Using VASP, the electron affinity and band gap were calculated at the PBEsol+U level for 7 films that contain oxygen, and the values are summarised in the following table. The geometries were taken from earlier relaxations performed with PBE.

| crystal | crystal structure | film | electron affinity (eV) | band gap (eV) |
|---|---|---|---|---|
| TiWO4(001) | P2_1/c | 9.9 Å | 4.7 | 0.3 |
| ZnSn2O5(001) | Cmcm | 10.4 Å | 6.0 | 0.7 |
| VAlO4(100) | I-4m2 | 7.4 Å | 6.3 | 1.6 |
| TiO2(001) | I4_1/amd | 12.1 Å | 4.5 | 1.7 |
| MgZnO2(110) | P4/mmm | 8.6 Å | 3.3 | 1.9 |
| TiSnO4(100) | I-4m2 | 7.8 Å | 4.6 | 2.5 |
| TiSiO4(100) | Cmmm | 6.3 Å | 4.3 | 3.7 |

Broadly speaking, the band gap and the electron affinity move in opposite directions: where the former is larger, the latter is usually smaller. The comparison of VAlO4(100) with TiWO4(001) runs counter to this trend. Although VAlO4(100) has the larger band gap of the two (1.6 eV against 0.3 eV), its electron affinity is larger (6.3 eV against 4.7 eV).